# Lattice parameter c and mean nearest-neighbour distance, calculated for crystals of the NiAs type

The table lists the lattice parameter c and mean nearest-neighbour distance of 9 crystals of the NiAs type, calculated with PET-OMAD-S in UPET 0.3.1.

| crystal | c (Å) | mean nearest-neighbour distance (Å) |
|---|---|---|
| BP | 4.9932 | 2.1649 |
| InN | 5.6418 | 2.3515 |
| AlCu | 4.7990 | 2.4524 |
| ZnS | 5.7957 | 2.5205 |
| LiCl | 5.9731 | 2.5308 |
| CdS | 6.3689 | 2.7162 |
| HgS | 6.5308 | 2.7523 |
| LuSe | 7.2263 | 2.8160 |
| GaSn | 5.7132 | 2.8776 |

GaSn has the largest mean nearest-neighbour distance (2.8776 Å), while BP has the smallest mean nearest-neighbour distance (2.1649 Å). On the whole, the lattice parameter c rises with the mean nearest-neighbour distance. Compare GaSn with CdS: the mean nearest-neighbour distance is 2.8776 Å against 2.7162 Å, so larger for GaSn, while the lattice parameter c of GaSn is smaller, 5.7132 Å against 6.3689 Å. Along the series ZnS 2.5205 Å, CdS 2.7162 Å, HgS 2.7523 Å, where one element moves down its group, the mean nearest-neighbour distance rises at every step.